We calculated the effective electron mass, formation energy and effective hole mass of 9 crystals that contain selenium with optB88-vdW, running CP2K 2026.2, and the values are set out in the table below.

```
crystal            electron mass (mₑ)  formation energy (eV/atom)  hole mass (mₑ)
Mg4As2Se (P-6m2)                0.102                      -0.649            0.43
Na2Cd3Se4 (P-43m)               0.104                      -0.735            0.29
Zn2Cd2SeS3 (Cm)                 0.113                      -0.799            0.32
MgZnSe2 (R3m)                   0.119                      -0.990            0.30
Zn3CdSeS3 (Cm)                  0.127                      -0.847            0.33
LiInSe2 (P-4m2)                 0.150                      -0.897            0.39
KInSe2 (P-4m2)                  0.190                      -0.812            1.69
Sc2TeSe2 (R3m)                  0.514                      -1.614            0.43
WMoSeS3 (P3m1)                  0.628                      -0.973            0.79
```

As a tendency, the effective electron mass decreased across the table as the formation energy increased. This did not hold for KInSe2 and MgZnSe2. The formation energy of KInSe2 was higher (-0.812 eV/atom against -0.990 eV/atom), while its effective electron mass was larger (0.190 mₑ against 0.119 mₑ). Of all the crystals listed, Mg4As2Se had the highest formation energy and Sc2TeSe2 the lowest. A similar formation energy did not mean a similar effective electron mass. The crystals MgZnSe2 and WMoSeS3 had a formation energy of -0.990 eV/atom and -0.973 eV/atom, but an effective electron mass of 0.119 mₑ and 0.628 mₑ.